Formation energy, density and mean nearest-neighbour distance of crystals of space group Pmn2_1

The table lists formation energy, density and mean nearest-neighbour distance for 14 crystals of space group Pmn2_1, all computed with r2SCAN in VASP 6.6.1.

<table>
<tr><th>crystal</th><th>formation energy (eV/atom)</th><th>density (g/cm³)</th><th>mean nearest-neighbour distance (Å)</th></tr>
<tr><td>Al2PN</td><td>−0.9187</td><td>2.81</td><td>2.02</td></tr>
<tr><td>K3AuSi3Ge</td><td>−0.2311</td><td>3.31</td><td>2.76</td></tr>
<tr><td>Cu3AsS4</td><td>−0.2989</td><td>4.52</td><td>2.25</td></tr>
<tr><td>AgGaS2</td><td>−0.5297</td><td>4.61</td><td>2.29</td></tr>
<tr><td>AlAgSe2</td><td>−0.6311</td><td>4.89</td><td>2.40</td></tr>
<tr><td>ZrTiSi2</td><td>−0.8721</td><td>5.00</td><td>2.53</td></tr>
<tr><td>CdSeO4</td><td>−0.9993</td><td>5.19</td><td>1.75</td></tr>
<tr><td>Ga2SbAs</td><td>−0.3191</td><td>5.44</td><td>2.50</td></tr>
<tr><td>HgSO4</td><td>−1.1665</td><td>6.39</td><td>1.61</td></tr>
<tr><td>NiRuSi2</td><td>−0.5956</td><td>7.03</td><td>2.33</td></tr>
<tr><td>Ag2SiSn</td><td>0.2917</td><td>7.52</td><td>2.68</td></tr>
<tr><td>PdRuSi2</td><td>−0.6220</td><td>7.83</td><td>2.41</td></tr>
<tr><td>TaNbO4</td><td>−2.8268</td><td>7.91</td><td>1.99</td></tr>
<tr><td>InPd2Sb</td><td>−0.5052</td><td>9.54</td><td>2.68</td></tr>
</table>

Ag2SiSn tops the table in formation energy with 0.2917 eV/atom, while TaNbO4 sits at the bottom with −2.8268 eV/atom. Where the mean nearest-neighbour distance is larger, the formation energy is mostly higher as well. ZrTiSi2 and Cu3AsS4 go against this: ZrTiSi2 has the larger mean nearest-neighbour distance (2.53 Å vs 2.25 Å), yet its formation energy is lower (−0.8721 eV/atom vs −0.2989 eV/atom). The formation energy averages −1.6642 eV/atom over the 3 crystals that contain oxygen and −0.4756 eV/atom over the rest.